**Computed density of states near the Fermi level, density and volume per atom for crystals of space group Imm2**

The table below holds the density of states near the Fermi level, density and volume per atom of 13 crystals of space group Imm2, obtained from PBEsol calculations performed in Quantum ESPRESSO 7.5.

| crystal | DOS within 0.2 eV of the Fermi level (states/eV per atom) | density (g/cm³) | volume per atom (Å³) |
|---|---|---|---|
| AlInSbAs3 | 0.3 | 4.8 | 28.007 |
| GaIn2As2N | 0.1 | 6.0 | 21.354 |
| AlIn2As2N | 0.1 | 5.5 | 21.025 |
| In2BAsN2 | 0.0 | 6.5 | 14.692 |
| TiWSi2 | 0.4 | 8.3 | 14.405 |
| CoNiRuSi6 | 0.3 | 5.4 | 13.345 |
| BaSrRu2O6 | 0.5 | 7.0 | 12.334 |
| Ti3MoN2 | 0.7 | 6.1 | 12.169 |
| Ti2VMoN2 | 0.7 | 6.4 | 11.672 |
| AlCo2Cu2 | 0.6 | 8.0 | 11.335 |
| ZrNbVN3 | 0.5 | 7.4 | 10.350 |
| Ti2MoCN2 | 0.4 | 6.6 | 9.645 |
| TaCrN2 | 0.5 | 11.6 | 9.349 |

In most cases, the density is lower where the volume per atom is larger. TiWSi2 departs from this trend: its volume per atom of 14.405 Å³ exceeds the 11.672 Å³ of Ti2VMoN2, yet its density of 8.3 g/cm³ is higher than the 6.4 g/cm³ of Ti2VMoN2. A larger volume per atom would lower the density of TiWSi2, but its atoms weigh 72.0 u on average, compared with 45.1 u for Ti2VMoN2. The heavier atoms make TiWSi2 the denser of the two. At the extremes of density lie TaCrN2, with 11.6 g/cm³, and AlInSbAs3, with 4.8 g/cm³.